This table holds the substitution energy and distance to the site's neighbours of 15 niobium-doped crystals. All values were computed in the unnamed code at the PBE level.

```
crystal      crystal structure                             defect  substitution energy (eV)  mean distance to neighbours (Å)
ZrSeF2                  P4/mmm         Nb-doped, cell of 32 atoms                      3.04                           2.0967
W2MoSi6                   Fmmm         Nb-doped, cell of 27 atoms                     −0.38                           2.6457
ReMoTe2S2                 Imm2         Nb-doped, cell of 24 atoms                     −0.42                           2.3937
TiAu4                     I4/m         Nb-doped, cell of 30 atoms                      1.35                           2.9032
TaNi3                     Pmmn         Nb-doped, cell of 32 atoms                      0.19                           2.6089
V2CoNiSi2                P-4m2         Nb-doped, cell of 24 atoms                     −0.08                           2.6288
WSiC2                   P6_3mc         Nb-doped, cell of 32 atoms                     −0.74                           2.1305
WMoO6                     P4mm         Nb-doped, cell of 32 atoms                     −0.82                           1.9376
HfMoC2                   P-3m1         Nb-doped, cell of 36 atoms                      0.48                           2.3081
Ti4Co4SbAs3              P-43m         Nb-doped, cell of 24 atoms                      1.38                           2.4758
TaS2                         –  Nb-doped, sheet, cell of 36 atoms                     −0.11                           2.5285
Ba4Ti2PtO10               Cmce         Nb-doped, cell of 34 atoms                      1.54                           1.9979
TiAl2CoPt2                Amm2         Nb-doped, cell of 36 atoms                      0.97                           2.7922
FeCu2GeS4                I-42m         Nb-doped, cell of 32 atoms                     −0.91                           2.3464
Zr7HfN8                   C2/m         Nb-doped, cell of 32 atoms                      1.45                           2.3010
```

The substitution energy is highest for Nb-doped ZrSeF2 (3.04 eV) and lowest for Nb-doped FeCu2GeS4 (−0.91 eV). Knowing the substitution energy of a crystal in this set says little about its distance to the site's neighbours. The 3 crystals that contain tungsten have a mean substitution energy of −0.65 eV, the others one of 0.74 eV.

Defect energies are given for neutral defects, with atoms exchanged with the pure elements.